This table gives calculated volume per atom, maximum atomic spin moment and density for 18 crystals that contain cobalt. The calculations used PBEsol and were run in SIESTA 5.4.2. Mean atomic masses were taken from the formulas rather than calculated.

```
crystal            mean atomic mass (u)  volume per atom (Å³)  max. spin moment of an atom (μB)  density (g/cm³)
Fe3Co2O5 (R-3m)                   36.54                  9.43                              3.66            6.436
V2CoO4 (spinel)                   32.12                 10.08                              2.25            5.290
Zn2CoAu (P4/mmm)                  96.67                 13.07                              0.25           12.283
MnFeCo3Ni3 (R-3m)                 57.96                 10.61                              2.79            9.067
CoCu2 (C2/m)                      62.01                 11.05                              1.54            9.315
MnCoO2 (I4_1/amd)                 36.47                  9.46                              3.92            6.403
CoCu (CsCl type)                  61.24                 10.92                              1.39            9.310
CoCu2 (I4/mmm)                    62.01                 11.05                              1.58            9.321
Cr2CoO4 (spinel)                  32.42                 10.16                              2.78            5.298
AlCoCu2 (R-3m)                    53.25                 11.99                              1.57            7.373
GaCo4Ge3 (R3)                     65.42                 12.06                              0.26            9.005
InFeCo2 (Heusler)                 72.13                 12.82                              2.87            9.340
FeCo3 (Pmm2)                      58.16                 10.60                              2.37            9.107
AlCo4Ge3 (R3)                     60.08                 11.96                              0.30            8.338
ZnCo4Ge3 (R3)                     64.88                 12.02                              0.55            8.962
AlCoRu (I4mm)                     62.33                 12.47                              1.39            8.303
CoO (P4_2/mmc)                    37.47                  9.27                              0.46            6.714
CoNi3 (C2/m)                      58.75                 10.41                              1.66            9.375
```

The range of density runs from 5.290 g/cm³ for V2CoO4 up to 12.283 g/cm³ for Zn2CoAu. The mean atomic mass mostly goes up with the density.

The tendency does not hold for CoNi3 and GaCo4Ge3. With 9.375 g/cm³, CoNi3 has a higher density than GaCo4Ge3 (9.005 g/cm³), while its mean atomic mass, 58.75 u, is lower than that of GaCo4Ge3 (65.42 u). Why is GaCo4Ge3 less dense than CoNi3 when its atoms are heavier? Each atom in GaCo4Ge3 occupies 12.06 Å³, against 10.41 Å³ in CoNi3, and that outweighs the extra mass. Here is a further case. AlCoRu has a density of 8.303 g/cm³ and a mean atomic mass of 62.33 u. FeCo3 has a higher density of 9.107 g/cm³, yet its mean atomic mass is lower, at 58.16 u. AlCoRu has heavier atoms than FeCo3, yet it is less dense. Its atoms just take up more space: 12.47 Å³ each for AlCoRu, 10.60 Å³ for FeCo3. Averaged over the 5 crystals that contain oxygen, the density is 6.028 g/cm³. For the others it is 9.161 g/cm³.